Computed gap between filled and empty levels and maximum atomic spin moment for a set of point defects in crystals that contain oxygen

For 6 point defects in crystals that contain oxygen, the gap between filled and empty levels and maximum atomic spin moment were calculated with HSE06, using VASP. The results are gathered in the table below. The crystal structures were relaxed beforehand with PBEsol, a different method from the one used for these values.

| crystal | crystal structure | defect | gap between filled and empty levels (eV) | max. spin moment of an atom (μB) |
|---|---|---|---|---|
| MgZnO2 | P3m1 | Zn vacancy (site 1 of 2), cell of 31 atoms | 0.51 | 0.475 |
| SiO2 | P4_12_12 | Si vacancy, cell of 23 atoms | 2.14 | 0.837 |
| MoO3 | P2_1/c | La-doped, cell of 32 atoms | 1.75 | 0.768 |
| CeO2 | fluorite | Cu interstitial, cell of 25 atoms | 0.23 | 0.146 |
| TiO2 | P3_121 | Nb-doped, cell of 27 atoms | 0.27 | 0.373 |
| BaTiO3 | R3m | 16.7% N | 0.00 | 0.650 |

If we compare the maximum atomic spin moment with the gap between filled and empty levels, we see a general tendency for a larger maximum atomic spin moment to come with a larger gap between filled and empty levels. BaTiO3 with 16.7% N and Nb-doped TiO2 are one example that goes against this tendency. BaTiO3 with 16.7% N has the larger maximum atomic spin moment (0.650 μB against 0.373 μB), but its gap between filled and empty levels is smaller: 0.00 eV against 0.27 eV. Of all the crystals listed, the Si vacancy in SiO2 has the largest gap between filled and empty levels, at 2.14 eV. The smallest gap between filled and empty levels belongs to BaTiO3 with 16.7% N, at 0.00 eV.